Calculated band gap and volume per atom of crystals of space group R-3m

Please find below the band gap and volume per atom of 8 crystals of space group R-3m, which I calculated with LAK in VASP. The mean atomic mass follows from the formula alone and was not calculated.

| crystal | band gap (eV) | volume per atom (Å³) | mean atomic mass (u) |
|---|---|---|---|
| MgZnO2 | 3.48 | 9.70 | 30.42 |
| CoAgO2 | 1.15 | 10.90 | 49.70 |
| Zr4C3N | 0.00 | 13.14 | 51.87 |
| Cu5Pt3 | 0.00 | 13.85 | 112.87 |
| CuSn | 0.00 | 19.63 | 91.13 |
| RbLaO2 | 3.90 | 20.20 | 64.09 |
| RbLaS2 | 3.12 | 31.37 | 72.12 |
| RbLaSe2 | 2.75 | 35.08 | 95.58 |

- In the table, RbLaSe2 has the largest volume per atom and MgZnO2 the smallest volume per atom, with values of 35.08 Å³ and 9.70 Å³ respectively.
- The mean atomic mass and the volume per atom tend to rise together: crystals with a higher mean atomic mass mostly show a larger volume per atom.
- For Cu5Pt3 and RbLaS2 the tendency is reversed. The mean atomic mass is 112.87 u for Cu5Pt3 and 72.12 u for RbLaS2, while the volume per atom is 13.85 Å³ and 31.37 Å³, so that the volume per atom of Cu5Pt3 is smaller despite its higher mean atomic mass.
- The mean volume per atom is 28.88 Å³ for the 3 crystals that contain lanthanum, against 13.44 Å³ for the rest.
- The volume per atom increases steadily down the group in the series RbLaO2 20.20 Å³, RbLaS2 31.37 Å³, RbLaSe2 35.08 Å³.